### Computed effective electron mass and formation energy of crystals of space group Cm

Below are the effective electron mass and formation energy of 10 crystals of space group Cm. None of these numbers are measured. They come from r2SCAN calculations done in VASP. The mean atomic mass in the table is not a calculated result. It follows directly from the formula.

\begin{tabular}{lrrr}
\hline
crystal & electron mass (mₑ) & mean atomic mass (u) & formation energy (eV/atom) \\
\hline
MgZnCd4Te6 & 0.113 & 108.7 & -0.6385 \\
Zn2Cd3Se2S3 & 0.141 & 72.2 & -0.8219 \\
Al4Ga2As3P2N & 0.148 & 45.7 & -0.5585 \\
Zn5HgSe2S4 & 0.154 & 67.8 & -0.7929 \\
AlGaIn2O6 & 0.250 & 42.2 & -2.1820 \\
Zn3Al2SnO8 & 0.303 & 35.5 & -2.2891 \\
Y4AlGaN6 & 0.308 & 44.7 & -1.5028 \\
CaMg2CdO4 & 0.346 & 33.1 & -2.4447 \\
Mg2CdGe3O6 & 0.518 & 39.6 & -1.7157 \\
Zr2HfGeO8 & 0.987 & 46.8 & -3.2529 \\
\hline
\end{tabular}

In most cases, a crystal whose effective electron mass is larger has a formation energy that is lower. The trend does not hold everywhere. Y4AlGaN6 has a larger effective electron mass than AlGaIn2O6 (0.308 mₑ vs. 0.250 mₑ), and still its formation energy (-1.5028 eV/atom) is higher than that of AlGaIn2O6 (-2.1820 eV/atom).